The table lists elastic constant C13 and mean nearest-neighbour distance for 12 crystals of space group P-6m2, calculated with PET-OMat-S in UPET.

```
crystal     C13 (GPa)  mean nearest-neighbour distance (Å)
K3Li3Bi2            7                                 3.25
K3Ag3Bi2            9                                 3.12
NaLi2CuS2          24                                 2.58
AlCd3              31                                 3.01
MgHfHg6            46                                 3.04
MgTaHg6            50                                 3.00
Ni2AsI             59                                 2.51
Al3Rh              62                                 2.61
MgSnN2             74                                 2.16
AlInCu2Pt2         85                                 2.56
Ni2Pd2SiGe        101                                 2.47
Ta2Nb2VN5         147                                 2.20
```

Elastic constant C13 ranges from 7 GPa for K3Li3Bi2 to 147 GPa for Ta2Nb2VN5. Crystals with a larger mean nearest-neighbour distance mostly have a lower elastic constant C13. The trend fails for MgHfHg6 against NaLi2CuS2. Mean nearest-neighbour distance: 3.04 Å and 2.58 Å. Elastic constant C13: 46 GPa and 24 GPa. So MgHfHg6 has the larger mean nearest-neighbour distance, yet its elastic constant C13 is higher. Ni2Pd2SiGe is also an exception. Its mean nearest-neighbour distance is larger than that of MgSnN2 (2.47 Å against 2.16 Å), yet its elastic constant C13 is higher (101 GPa against 74 GPa). MgSnN2 and Ta2Nb2VN5 have nearly the same mean nearest-neighbour distance, 2.16 Å and 2.20 Å, but their elastic constant C13 differs clearly: 74 GPa against 147 GPa.